## Crystals of space group R-3m that contain selenium and their effective electron mass, minimum direct gap and lattice parameter a

For 6 crystals of space group R-3m that contain selenium, the table gives effective electron mass, minimum direct gap and lattice parameter a. The values come from LDA calculations run in GPAW 26.7.0. The column of mean atomic mass is taken from the formulas alone.

```
crystal  mean atomic mass (u)  electron mass (mₑ)  minimum direct gap (eV)  a (Å)
RbScSe2                    72               0.556                      1.9  3.921
LiAlSe2                    48               0.406                      2.0  3.637
LiYSe2                     63               0.385                      2.5  3.971
LiBiSe2                    93               0.172                      0.8  4.043
CsBiSe2                   125               0.161                      1.3  4.248
NaBiSe2                    97               0.156                      1.1  4.125
```

Lattice parameter a ranges from 3.637 Å for LiAlSe2 up to 4.248 Å for CsBiSe2. On the whole, mean atomic mass follows lattice parameter a: where the lattice parameter a is larger, the mean atomic mass tends to be higher. The trend does not hold for LiYSe2 and RbScSe2. Although the lattice parameter a of LiYSe2 is larger (3.971 Å versus 3.921 Å), its mean atomic mass is lower (63 u versus 72 u).